For this part of the report, 14 fluorine-doped crystals were calculated with PET-OMat-S in UPET, and their change in volume per atom and distance to the site's neighbours are given in the table.

```
crystal,crystal structure,defect,change in volume (%),mean distance to neighbours (Å)
MgZnO2,Pm,"F-doped, cell of 24 atoms",4.07,2.2863
MgZn7O8,Pm,"F-doped, cell of 32 atoms",1.92,2.1965
MgZn3O4,P-4m2,"F-doped, cell of 32 atoms",1.87,2.1975
NbC,rock salt,"F-doped, cell of 32 atoms",1.65,2.4788
TiGe3O8,Cmmm,"F-doped, cell of 24 atoms",1.59,2.1175
SnO2,I4_1/amd,"F-doped, cell of 30 atoms",1.48,2.2693
Zr2HfN3,P-3m1,"F-doped, cell of 24 atoms",1.48,2.4488
Ta2C,CdI2 type,"F-doped, cell of 27 atoms",0.79,2.3620
HfTi3O8,C222,"F-doped, cell of 36 atoms",0.66,2.1980
TiO2,Pnnm,"F-doped, −1.5% biaxial strain in the (100) plane, cell of 48 atoms",0.49,2.1416
Sc2O3,C2/m,"F-doped, cell of 30 atoms",0.20,2.2490
Ba3SrTa2O9,P6_3/m,"F-doped, cell of 30 atoms",-0.02,2.4921
ZrO2,Pca2_1,"F-doped, cell of 24 atoms",-0.29,2.2457
ZrHf3O8,Pmm2,"F-doped, cell of 24 atoms",-0.68,2.1597
```

The largest distance to the site's neighbours in the table was found for F-doped Ba3SrTa2O9, at 2.4921 Å, while the smallest distance to the site's neighbours was that of F-doped TiGe3O8, at 2.1175 Å. The distance to the site's neighbours and the change in volume per atom did not appear to be related in any clear way. The mean distance to the site's neighbours was 2.2321 Å for the 11 crystals that contain oxygen and 2.4299 Å for the remaining ones.